Films that contain germanium: electron affinity, minimum direct gap and surface energy relative to the bulk and H2

Using the unnamed code with PBEsol, we computed the electron affinity, minimum direct gap and surface energy relative to the bulk and H2 of 7 films that contain germanium. The table gives the values.

```
crystal,crystal structure,film,electron affinity (eV),minimum direct gap (eV),surface energy against bulk and H2 (J/m²)
Ge2SnC3(010),Imm2,"5.0 Å, H-capped",1.9,2.55,-0.28
SiGe2Sn(100),Pmn2_1,"6.2 Å, H-capped",3.4,1.34,0.30
Ge3Sn(10-10),P-3m1,"10.8 Å, H-capped",4.0,0.24,0.29
Si2Ge3Sn(11-20),P3m1,"4.0 Å, H-capped",3.0,1.98,0.23
SiGe3Sn2(11-20),P3m1,"6.3 Å, H-capped",3.5,1.36,0.29
Ge2Sn(11-20),P3m1,"8.5 Å, H-capped",3.8,0.84,0.35
SiGe(110),zinc blende,"3.9 Å, H-capped",2.9,2.09,0.23
```

The largest minimum direct gap in the table was found for Ge2SnC3(010), at 2.55 eV. The smallest minimum direct gap was that of Ge3Sn(10-10), at 0.24 eV. Crystals with a larger electron affinity mostly had a smaller minimum direct gap, though not in every case. SiGe3Sn2(11-20) and SiGe2Sn(100) went against the tendency. The electron affinity was larger for SiGe3Sn2(11-20) (3.5 eV) than for SiGe2Sn(100) (3.4 eV), while the minimum direct gap of SiGe3Sn2(11-20) (1.36 eV) was larger than that of SiGe2Sn(100) (1.34 eV).